Table of density, mean nearest-neighbour distance and band gap for crystals that contain arsenic

For 13 crystals that contain arsenic, the density, mean nearest-neighbour distance and band gap were calculated with mBEEF using VASP, and the results are given in the following table.

| crystal | density (g/cm³) | mean nearest-neighbour distance (Å) | band gap (eV) |
|---|---|---|---|
| InAsF6 (R-3) | 4.0 | 1.90 | 4.0 |
| NbAs (I4_1md) | 8.2 | 2.60 | 0.0 |
| GaAlAs2 (R3m) | 4.5 | 2.45 | 1.3 |
| NbAs (WC type) | 8.2 | 2.60 | 0.0 |
| ScPdAs (half-Heusler) | 6.7 | 2.64 | 0.6 |
| Zn2Si2As3P (C2) | 4.4 | 2.33 | 1.6 |
| B2AsP (P-4m2) | 4.2 | 1.99 | 1.5 |
| GaAs (zinc blende) | 5.4 | 2.44 | 1.0 |
| AlAs (zinc blende) | 3.7 | 2.46 | 2.0 |
| GaAlAs2 (P-4m2) | 4.5 | 2.45 | 1.5 |
| Al2GaAs3 (I-4m2) | 4.2 | 2.46 | 1.8 |
| GaAl3As4 (P-43m) | 4.1 | 2.45 | 1.6 |
| GaAlAs2 (I-42d) | 4.5 | 2.46 | 1.7 |

A smaller band gap was usually found in the crystals whose density was higher. Compared with B2AsP, GaAlAs2 (I-42d) had a higher density, 4.5 g/cm³ against 4.2 g/cm³, and yet a larger band gap, 1.7 eV against 1.5 eV, contrary to the tendency.